### Calculated elastic constant C44, Debye temperature, Young's modulus and Poisson's ratio for crystals of space group R3m

So what we're looking at is elastic constant C44, Debye temperature, Young's modulus and Poisson's ratio for 12 crystals of space group R3m, all calculated with SevenNet-0 in SevenNet 0.13.0.

| crystal | C44 (GPa) | elastic Debye temperature (K) | Young's modulus (GPa) | Poisson's ratio |
|---|---|---|---|---|
| ZrHf2TiN4 | 137.6 | 472.3 | 272 | 0.3331 |
| YAlO3 | 103.9 | 566.6 | 181 | 0.3213 |
| AlInO3 | 91.4 | 550.6 | 202 | 0.3118 |
| AlB4As4N | 49.9 | 488.4 | 151 | 0.3096 |
| MgZn4O5 | 33.2 | 406.2 | 105 | 0.3612 |
| Si3PbC4 | 31.0 | 476.0 | 165 | 0.3234 |
| AlInCdO4 | 24.6 | 349.6 | 97 | 0.3895 |
| Mg4Zn4Se3S5 | 19.4 | 302.2 | 60 | 0.3239 |
| In2CS | 19.3 | 276.0 | 75 | 0.3303 |
| NaFe4BiO8 | 16.7 | 318.6 | 73 | 0.3657 |
| Al3GaCd4As4S4 | 12.7 | 236.2 | 49 | 0.3494 |
| CsRbCl2O6 | 4.5 | 155.2 | 13 | 0.3265 |

If you sort by elastic constant C44, you'll see that the Young's modulus mostly goes up along with it, so a higher elastic constant C44 tends to come with a higher Young's modulus. Not every crystal fits, though. YAlO3 has an elastic constant C44 of 103.9 GPa against 91.4 GPa for AlInO3, but its Young's modulus, at 181 GPa, is lower than the 202 GPa of AlInO3. The 3 crystals that contain sulfur have a mean elastic constant C44 of 17.1 GPa, and the rest have one of 54.8 GPa.